# Crystals that contain carbon: Fermi velocity and density of states at the Fermi level

For 7 crystals that contain carbon, I give the Fermi velocity and density of states at the Fermi level below. These are calculated values, obtained with PBE as implemented in Elk. Before these calculations, all structures were relaxed with PBEsol. Mean atomic masses come from the chemical formulas and are not part of the computed results.

```json
[
  {"crystal": "ZnAlC (half-Heusler)", "mean Fermi velocity (×10⁵ m/s)": 6.974, "DOS at the Fermi level (states/eV per atom)": 0.543, "mean atomic mass (u)": 34.79},
  {"crystal": "VWC2 (P-6m2)", "mean Fermi velocity (×10⁵ m/s)": 4.911, "DOS at the Fermi level (states/eV per atom)": 0.512, "mean atomic mass (u)": 64.70},
  {"crystal": "V2CO (R-3m)", "mean Fermi velocity (×10⁵ m/s)": 4.223, "DOS at the Fermi level (states/eV per atom)": 0.512, "mean atomic mass (u)": 32.47},
  {"crystal": "ZrVC2 (P4/mmm)", "mean Fermi velocity (×10⁵ m/s)": 4.033, "DOS at the Fermi level (states/eV per atom)": 0.479, "mean atomic mass (u)": 41.55},
  {"crystal": "WMoC2 (P3m1)", "mean Fermi velocity (×10⁵ m/s)": 3.428, "DOS at the Fermi level (states/eV per atom)": 0.286, "mean atomic mass (u)": 75.95},
  {"crystal": "AlGaC (half-Heusler)", "mean Fermi velocity (×10⁵ m/s)": 10.171, "DOS at the Fermi level (states/eV per atom)": 0.300, "mean atomic mass (u)": 36.24},
  {"crystal": "TaWC2 (P3m1)", "mean Fermi velocity (×10⁵ m/s)": 3.685, "DOS at the Fermi level (states/eV per atom)": 0.591, "mean atomic mass (u)": 97.20}
]
```

The highest density of states at the Fermi level in the table belongs to TaWC2, at 0.591 states/eV per atom, and the lowest to WMoC2, at 0.286 states/eV per atom. Across this table, knowing the Fermi velocity says little about the density of states at the Fermi level.